# Minimum optical phonon frequency, elastic constant C13 and elastic constant C12 across crystals of three elements, calculated values

This memo covers 10 crystals of three elements. For each one the table gives the minimum optical phonon frequency, elastic constant C13 and elastic constant C12, calculated with LDA in CP2K.

```
crystal   structure  min. optical phonon at Γ (cm⁻¹)  C13 (GPa)  C12 (GPa)
CdPbI4         P3m1                            16.21       10.4       15.4
Sn4Se3S5       P3m1                            19.68       17.3       34.9
Bi2SbTe3       P3m1                            20.44       31.2       23.7
HgZnTe2         R3m                            27.87       33.3       35.9
Y2Ge2Te5      P-3m1                            29.31       20.3       19.3
Zn4TeSe3       P3m1                            36.00       38.0       49.3
MgZnTe2         R3m                            37.95       28.7       31.6
BiSbSe3         R3m                            51.70       30.7       28.1
Al2TlP3       I-4m2                            65.40       60.4       35.4
ScInN2        P-4m2                           160.74      130.4       84.2
```

- ScInN2 has the highest minimum optical phonon frequency in the table, at 160.74 cm⁻¹, and CdPbI4 the lowest minimum optical phonon frequency, at 16.21 cm⁻¹.
- The data show a positive link between minimum optical phonon frequency and elastic constant C13, although some crystals may not follow it.
- I find that MgZnTe2 and HgZnTe2 break the tendency. MgZnTe2 has the higher minimum optical phonon frequency (37.95 cm⁻¹ to 27.87 cm⁻¹), while its elastic constant C13, 28.7 GPa, is lower than that of HgZnTe2, 33.3 GPa.
- Y2Ge2Te5 and Bi2SbTe3 do not follow the tendency either. With 29.31 cm⁻¹ against 20.44 cm⁻¹, Y2Ge2Te5 has the higher minimum optical phonon frequency, but its elastic constant C13 is lower, at 20.3 GPa compared with 31.2 GPa for Bi2SbTe3.